### Calculation results for crystals that contain praseodymium, density and degree of spin polarisation near the Fermi level

Calculations with PBEsol in the unnamed code gave the density and degree of spin polarisation near the Fermi level of 8 crystals that contain praseodymium. These values are collected in the table.

```json
[
  {"crystal": "PrGa3Pt", "structure": "I-4m2", "density (g/cm³)": 9.816, "degree of spin polarisation (%)": 73.7},
  {"crystal": "KPrH2", "structure": "P-3m1", "density (g/cm³)": 4.337, "degree of spin polarisation (%)": 73.7},
  {"crystal": "PrFeAsO", "structure": "P4/nmm", "density (g/cm³)": 7.825, "degree of spin polarisation (%)": 85.0},
  {"crystal": "PrBi2ClO4", "structure": "P4/mmm", "density (g/cm³)": 8.119, "degree of spin polarisation (%)": 96.8},
  {"crystal": "PrBi2IO4", "structure": "P4/mmm", "density (g/cm³)": 8.406, "degree of spin polarisation (%)": 97.0},
  {"crystal": "PrBi2BrO4", "structure": "P4/mmm", "density (g/cm³)": 8.366, "degree of spin polarisation (%)": 97.1},
  {"crystal": "Pr2SeO2", "structure": "P-3m1", "density (g/cm³)": 7.106, "degree of spin polarisation (%)": 100.0},
  {"crystal": "PrO2", "structure": "fluorite", "density (g/cm³)": 7.479, "degree of spin polarisation (%)": 100.0}
]
```

- Sorting by the density does not sort the degree of spin polarisation near the Fermi level in any clear way.
- One element moves down a group in the series PrBi2ClO4 8.119 g/cm³, PrBi2BrO4 8.366 g/cm³, PrBi2IO4 8.406 g/cm³. The density goes up every time.
- For PrGa3Pt, the density is 9.816 g/cm³. No other crystal here reaches that. At the other end stands KPrH2, with 4.337 g/cm³.